## Table of basal-plane lattice thermal conductivity at 300 K and volume per atom for crystals of space group P-4m2 that contain nitrogen

This table covers 7 crystals of space group P-4m2 that contain nitrogen. For each crystal it gives basal-plane lattice thermal conductivity at 300 K and volume per atom. The values come from PET-OMat-S calculations run in UPET.

| crystal | basal-plane lattice thermal conductivity at 300 K (W/(m K)) | volume per atom (Å³) |
|---|---|---|
| ScInN2 | 64.4 | 15.377 |
| GaInN2 | 97.5 | 13.813 |
| ScGaN2 | 55.2 | 13.229 |
| ScAlN2 | 99.4 | 12.584 |
| ScGa5N6 | 85.9 | 12.231 |
| ScAlGa2N4 | 73.0 | 12.171 |
| AlBN2 | 90.3 | 8.203 |

The volume per atom is largest for ScInN2 (15.377 Å³) and smallest for AlBN2 (8.203 Å³). The volume per atom does not follow the basal-plane lattice thermal conductivity at 300 K in any clear way here. Going down the group in the series ScAlN2 12.584 Å³, ScGaN2 13.229 Å³, ScInN2 15.377 Å³, the volume per atom increases at every step.